Calculated maximum gap near the Fermi level and distance to the site's neighbours of point defects in crystals that contain indium

Below are 10 point defects in crystals that contain indium with their maximum gap near the Fermi level and distance to the site's neighbours, each calculated with PBEsol using VASP 6.6.1.

```
crystal     crystal structure                      defect  max. gap near the Fermi level (eV)  mean distance to neighbours (Å)
Al2GaInN4                  Pm                      25% Ge                                 1.3                            1.931
Sc3In2N5                 C2/m   C-doped, cell of 30 atoms                                 1.2                            2.275
In2SeS                      –             11.1% Sb, sheet                                 1.2                            2.829
ScGaInN3                 P3m1  Si-doped, cell of 24 atoms                                 1.1                            2.029
Ga3InN4                    Pm                    8.33% Si                                 1.0                            1.794
InTlSe2                I4/mcm                      25% Zn                                 0.9                            3.345
LiIn2AgTe4                I-4  Cd-doped, cell of 32 atoms                                 0.6                            2.827
Al2GaIn5N8                 Cm                      10% Ge                                 0.5                            1.934
AlIn2SbP2                Imm2  Ge-doped, cell of 30 atoms                                 0.5                            2.531
AlGaIn3P5                Imm2                      20% Se                                 0.4                            2.653
```

Knowing the maximum gap near the Fermi level of a crystal here says little about its distance to the site's neighbours. Averaged over the 5 crystals that contain nitrogen, the distance to the site's neighbours is 1.993 Å. The remaining crystals average 2.837 Å.